Calculated minimum direct gaps of crystals that contain silicon

The following table gives the minimum direct gaps of 14 crystals that contain silicon, as calculated with B3LYP in PySCF. The atomic positions and cell shapes were taken from an earlier relaxation with PBEsol. The mean atomic mass given in the table was not a result of the calculations but followed directly from the chemical formula.

```
crystal,structure,mean atomic mass (u),minimum direct gap (eV)
GeSiC2,P-4m2,31.2,3.5
Si5Sn3,Pmm2,62.1,1.0
Si5Sn3,P-43m,62.1,1.8
SiGe,wurtzite,50.4,1.7
SiGe3,P3m1,61.5,1.3
SiGe,zinc blende,50.4,3.0
Si3Ge,P3m1,39.2,2.0
SiGe,P-3m1,50.4,1.9
SiSn,P3m1,73.4,1.7
Si5Ge3,P-43m,44.8,1.7
SiSn,wurtzite,73.4,1.4
Si5Ge3,Pmm2,44.8,1.8
TiSiC2,P-4m2,25.0,2.0
SiGe3,P-3m1,61.5,1.5
```

Crystals with a larger minimum direct gap generally had a lower mean atomic mass. A comparison of SiSn (P3m1) and SiGe3 (P3m1) gave a contrary result: SiSn (P3m1) had a larger minimum direct gap (1.7 eV, against 1.3 eV for SiGe3 (P3m1)), but its mean atomic mass was higher (73.4 u, against 61.5 u). Another exception involved Si5Sn3 (P-43m) and SiGe (wurtzite). Although Si5Sn3 (P-43m) had the larger minimum direct gap, at 1.8 eV against 1.7 eV for SiGe (wurtzite), its mean atomic mass of 62.1 u was higher than the 50.4 u found for SiGe (wurtzite). The minimum direct gap ranged from 1.0 eV for Si5Sn3 (Pmm2) to 3.5 eV for GeSiC2. For the rest of the table the mean minimum direct gap was 2.0 eV, whereas for the 4 crystals that contain tin it was 1.5 eV.